### Crystals of the CdI2 type: elastic constant C44, lattice parameter c, elastic constant C33 and maximum zone-centre phonon frequency without LO shift

The following table collects the elastic constant C44, lattice parameter c, elastic constant C33 and maximum zone-centre phonon frequency without LO shift for 6 crystals of the CdI2 type. Every entry comes from a calculation with PET-MAD-S 1.6+D3(BJ) in UPET 0.3.1.

```json
[
  {"crystal": "HfS2", "C44 (GPa)": 8, "c (Å)": 5.856, "C33 (GPa)": 34.01, "max. phonon at Γ, no LO shift (cm⁻¹)": 324},
  {"crystal": "ZrSe2", "C44 (GPa)": 10, "c (Å)": 6.114, "C33 (GPa)": 45.12, "max. phonon at Γ, no LO shift (cm⁻¹)": 251},
  {"crystal": "SnSe2", "C44 (GPa)": 10, "c (Å)": 6.168, "C33 (GPa)": 37.94, "max. phonon at Γ, no LO shift (cm⁻¹)": 253},
  {"crystal": "SnS2", "C44 (GPa)": 10, "c (Å)": 5.914, "C33 (GPa)": 36.39, "max. phonon at Γ, no LO shift (cm⁻¹)": 354},
  {"crystal": "HfSe2", "C44 (GPa)": 15, "c (Å)": 6.210, "C33 (GPa)": 62.22, "max. phonon at Γ, no LO shift (cm⁻¹)": 230},
  {"crystal": "PdO2", "C44 (GPa)": 26, "c (Å)": 4.124, "C33 (GPa)": 36.81, "max. phonon at Γ, no LO shift (cm⁻¹)": 558}
]
```

Here the two properties run against each other: where the lattice parameter c is larger, the maximum zone-centre phonon frequency without LO shift is usually lower. An exception appears with SnSe2 and ZrSe2. Although SnSe2 has the larger lattice parameter c (6.168 Å against 6.114 Å), its maximum zone-centre phonon frequency without LO shift of 253 cm⁻¹ is higher than the 251 cm⁻¹ of ZrSe2. Splitting the table helps here. The 3 crystals that contain selenium average 245 cm⁻¹ in maximum zone-centre phonon frequency without LO shift, while the rest average 412 cm⁻¹.